Table lists 13 nitrogen vacancies with defect formation energy, maximum shift of a host atom and outward shift of the neighbours, calculated with PET-OMat-S in UPET 0.3.1.

| crystal | crystal structure | defect | defect formation energy (eV) | max. shift of a host atom (Å) | mean outward shift of neighbours (Å) |
|---|---|---|---|---|---|
| InAlN2 | P3m1 | N vacancy (next to 4 In), cell of 31 atoms | 0.625 | 0.115 | −0.087 |
| Y2AlGa2InN6 | P1 | N vacancy (site 6 of 6), cell of 35 atoms | 2.147 | 0.270 | −0.006 |
| Sc3In2N5 | C2/m | N vacancy (site 1 of 3), cell of 29 atoms | 2.483 | 0.226 | 0.022 |
| Zr3TiN2 | Amm2 | N vacancy (next to 2 Ti and 4 Zr), cell of 23 atoms | 4.123 | 0.146 | 0.065 |
| Al2Ga2InN5 | R3m | N vacancy (next to 3 Ga and 1 In), cell of 29 atoms | 2.365 | 0.176 | −0.048 |
| Zn2GeSnN4 | Pc | N vacancy (site 4 of 4), cell of 31 atoms | 1.634 | 0.236 | 0.043 |
| Ta6CN2 | P312 | N vacancy (site 2 of 2), cell of 26 atoms | 3.500 | 0.039 | 0.006 |
| ScAl3Ga2N6 | Cm | N vacancy (site 3 of 6), cell of 35 atoms | 4.067 | 0.116 | −0.012 |
| TaMoN2 | P-3m1 | N vacancy (site 2 of 2), cell of 31 atoms | 2.346 | 0.045 | 0.025 |
| WMo3N4 | P-6m2 | N vacancy (next to 3 Mo and 3 W), cell of 31 atoms | 1.438 | 0.043 | −0.027 |
| GaAlN2 | P-4m2 | N vacancy, cell of 31 atoms | 3.473 | 0.075 | −0.018 |
| HfMoN2 | P-6m2 | N vacancy (next to 3 Hf and 2 Mo), cell of 31 atoms | 2.485 | 0.095 | −0.049 |
| AlIn3N4 | P3m1 | N vacancy (site 4 of 4), cell of 31 atoms | 0.954 | 0.090 | −0.067 |

In this set, outward shift of the neighbours does not follow maximum shift of a host atom in any clear way. Averaged over the 3 crystals that contain molybdenum, the maximum shift of a host atom is 0.061 Å. Over the rest it is 0.149 Å. Maximum shift of a host atom is almost the same for the N vacancy in InAlN2 and the N vacancy in ScAl3Ga2N6, 0.115 Å and 0.116 Å. Outward shift of the neighbours differs clearly: −0.087 Å and −0.012 Å.

All defects are neutral, and defect energies are given for exchange of atoms with the pure elements.